Density of states near the Fermi level and net spin moment per atom for crystals of space group Fm-3m

Below are 8 crystals of space group Fm-3m with their density of states near the Fermi level and net spin moment per atom. All values are calculated: r2SCAN+rVV10, run in VASP. Before computing the values, I relaxed the structures with PBEsol.

| crystal | DOS within 0.2 eV of the Fermi level (states/eV per atom) | net moment per atom (μB) |
|---|---|---|
| Fe3Rh | 0.320 | 2.38 |
| Fe3Sn | 0.802 | 1.80 |
| Sr2FeMoSe6 | 0.698 | 0.58 |
| La2AlFeS6 | 0.452 | 0.42 |
| Cs2LiMnF6 | 0.481 | 0.40 |
| Ba2FeWO6 | 0.208 | 0.40 |
| V2SnPbO6 | 0.309 | 0.20 |
| Cs2IrCl6 | 0.699 | 0.11 |

In this table the net spin moment per atom does not follow the density of states near the Fermi level in any clear way.